For 7 indium vacancies, the maximum shift of a host atom and outward shift of the neighbours were computed with LDA, using VASP. The results are given in the table.

```
crystal    crystal structure                                      defect  max. shift of a host atom (Å)  mean outward shift of neighbours (Å)
In3AsP2                 P3m1  In vacancy (site 4 of 6), cell of 35 atoms                           0.61                                -0.337
AlInAsP                 Pmm2                In vacancy, cell of 31 atoms                           0.54                                -0.318
AlIn5As6                P3m1  In vacancy (site 5 of 5), cell of 35 atoms                           0.53                                -0.422
Ga2InAs3                Imm2                In vacancy, cell of 29 atoms                           0.49                                -0.389
GaIn2AsP2               P3m1  In vacancy (next to 4 P), cell of 23 atoms                           0.33                                -0.282
YInAg4                 F-43m                In vacancy, cell of 23 atoms                           0.16                                -0.031
Al3InN4                Pm-3m                In vacancy, cell of 31 atoms                           0.10                                -0.009
```

- The outward shift of the neighbours and the maximum shift of a host atom tend to move in opposite directions here: a larger outward shift of the neighbours usually comes with a smaller maximum shift of a host atom.
- The trend does not hold for the In vacancy in In3AsP2 and the In vacancy in AlIn5As6. The outward shift of the neighbours is -0.337 Å for the In vacancy in In3AsP2 and -0.422 Å for the In vacancy in AlIn5As6, while the maximum shift of a host atom is 0.61 Å and 0.53 Å respectively, so the maximum shift of a host atom of the In vacancy in In3AsP2 is larger.
- Looking at the outward shift of the neighbours column, the largest value is -0.009 Å for the In vacancy in Al3InN4 and the smallest is -0.422 Å for the In vacancy in AlIn5As6.